Crystals of space group P3m1: density of states near the Fermi level and volume per atom

We calculate the density of states near the Fermi level and volume per atom of 11 crystals of space group P3m1 with PBEsol, running GPAW, and collect the results in this table. The calculations do not produce the mean atomic mass. We compute it from the formula. Some of these crystals exist only on paper, and the calculations do not show whether all of them can be made.

| crystal | mean atomic mass (u) | DOS within 0.2 eV of the Fermi level (states/eV per atom) | volume per atom (Å³) |
|---|---|---|---|
| Cd2Sn2TeS3 | 85.75 | 0.067 | 28.750 |
| GaSb2AsP2 | 75.02 | 0.266 | 27.367 |
| InNi2CuSb | 83.50 | 0.357 | 15.534 |
| InAgSO | 67.69 | 0.398 | 19.156 |
| ZrNb2WN4 | 64.61 | 0.401 | 10.548 |
| Ta2ReMoP4 | 95.99 | 0.408 | 14.747 |
| AuPdSnBi | 157.77 | 0.419 | 22.358 |
| Nb2CN | 52.96 | 0.687 | 13.263 |
| In2Co2NiAu | 100.53 | 0.862 | 14.345 |
| CoNiCuIr | 93.35 | 1.056 | 11.953 |
| TiAlCo | 44.59 | 1.090 | 13.883 |

Cd2Sn2TeS3 has the largest volume per atom in the table, at 28.750 Å³, and ZrNb2WN4 has the smallest, at 10.548 Å³. A higher density of states near the Fermi level generally goes with a smaller volume per atom in this table. The tendency does not hold for In2Co2NiAu and ZrNb2WN4. Although In2Co2NiAu has a higher density of states near the Fermi level (0.862 states/eV per atom, against 0.401 states/eV per atom for ZrNb2WN4), its volume per atom of 14.345 Å³ is larger than the 10.548 Å³ of ZrNb2WN4. Nearly equal densities of states near the Fermi level (0.398 states/eV per atom for InAgSO, 0.401 states/eV per atom for ZrNb2WN4) go with clearly different volumes per atom (19.156 Å³ and 10.548 Å³). The mean volume per atom is 13.394 Å³ among the 3 crystals that contain cobalt and 18.965 Å³ among the others.